Phosphorus-doped crystals: maximum atomic spin moment and gap between filled and empty levels

For 10 phosphorus-doped crystals, I calculated the maximum atomic spin moment and gap between filled and empty levels with PBEsol in the unnamed plane-wave code. The results are in the table below.

```
crystal	crystal structure	defect	max. spin moment of an atom (μB)	gap between filled and empty levels (eV)
NbAlO4	C2/m	P-doped, cell of 48 atoms	0.388	0.6
MgTa2O6	P4_2/mnm	P-doped, cell of 36 atoms	0.432	0.6
BiVO4	I4_1/amd	P-doped, cell of 36 atoms	0.384	0.5
SrAl4O7	C2/c	P-doped, cell of 24 atoms	0.367	0.4
Y2TaNbO8	P1	P-doped, cell of 24 atoms	0.212	0.3
In6TeSe3S2	–	P-doped, sheet, cell of 36 atoms	0.242	0.2
TaGaO4	P2/c	P-doped, cell of 24 atoms	0.119	0.1
ZnO	P4_2/mnm	P-doped, +3% biaxial strain in the (001) plane, cell of 32 atoms	0.214	0.0
ZnTe	zinc blende	P-doped, cell of 32 atoms	0.316	0.0
BeO	wurtzite	P-doped, cell of 72 atoms	0.287	0.0
```

The gap between filled and empty levels and the maximum atomic spin moment tend to rise together: crystals with a larger gap between filled and empty levels mostly show a larger maximum atomic spin moment. This does not hold for P-doped Y2TaNbO8 and P-doped ZnTe. The gap between filled and empty levels of P-doped Y2TaNbO8 is larger, at 0.3 eV against 0.0 eV, but its maximum atomic spin moment is smaller, at 0.212 μB against 0.316 μB. The maximum atomic spin moment is largest for P-doped MgTa2O6 and smallest for P-doped TaGaO4, at 0.432 μB and 0.119 μB.